Surface energy, mean nearest-neighbour distance and work function in a set of films with (100) faces that contain germanium

For 11 films with (100) faces that contain germanium, the surface energy, mean nearest-neighbour distance and work function were calculated with r2SCAN using the unnamed code. The results are collected in the following table.

```
crystal         crystal structure    film  surface energy (J/m²)  mean nearest-neighbour distance (Å)  work function (eV)
BaIrGe(100)                P4/nmm   8.4 Å                   0.78                               2.6631                 2.7
Y2Ni2Ge(100)                 Immm   4.1 Å                   1.37                               2.4813                 3.2
LaCo2Ge2(100)              I4/mmm   6.0 Å                   1.65                               2.4232                 3.8
LaIrGe3(100)                 I4mm   6.7 Å                   1.07                               2.5769                 4.1
YRh2Ge2(100)               I4/mmm   4.1 Å                   1.66                               2.4672                 4.4
CoCuGe2(100)               Pmn2_1   5.2 Å                   1.40                               2.3017                 4.5
ReGe2(100)                   C2/m   4.0 Å                   1.73                               2.4963                 4.6
V2CoRhGe2(100)             Pmn2_1   7.4 Å                   2.04                               2.3235                 4.7
TiGe2(100)                   Fddd   4.9 Å                   0.94                               2.4181                 4.7
V2CoRuGe2(100)             Pmn2_1   9.4 Å                   1.86                               2.3382                 4.7
WGe2(100)                  I4/mmm  11.6 Å                   2.06                               2.6439                 4.9
```

Ordering the crystals by surface energy shows that the work function mostly follows. Those with a higher surface energy usually have a larger work function. A counterexample is provided by LaCo2Ge2(100) and TiGe2(100). The former has the higher surface energy, 1.65 J/m² as opposed to 0.94 J/m², but the smaller work function, 3.8 eV as opposed to 4.7 eV. The crystals WGe2(100) and BaIrGe(100) mark the two ends of the range in work function, with 4.9 eV and 2.7 eV, respectively.